For 13 crystals with the Heusler structure, the Young's modulus, formation energy and elastic constant C11 were calculated with HSE06 using the unnamed plane-wave code, and the results are given below.

```
crystal  Young's modulus (GPa)  formation energy (eV/atom)  C11 (GPa)
TiTaW2                     166                        0.05     301.30
LiCo2Si                    351                       -0.20     377.47
V2CrFe                     362                        0.28     550.39
MgScCu2                     94                       -0.21     110.61
Al2CuIr                    156                       -0.69     209.86
Al2CoNi                    248                       -0.70     249.08
TaW2Mo                     324                       -0.07     499.69
Al2NiCu                    179                       -0.49     190.38
FeCo2Pb                    138                        0.10     160.82
FeCo2Ge                    269                       -0.37     292.38
LiIr2Si                    379                       -0.85     515.86
Ta2IrW                     346                       -0.39     458.63
Al2NiPt                    139                       -0.94     209.97
```

For most crystals in the table, a higher elastic constant C11 is accompanied by a higher Young's modulus. Against this tendency, the Young's modulus of TiTaW2 (166 GPa) is lower than that of Al2CoNi (248 GPa), even though the elastic constant C11 of TiTaW2 (301.30 GPa) is higher than that of Al2CoNi (249.08 GPa).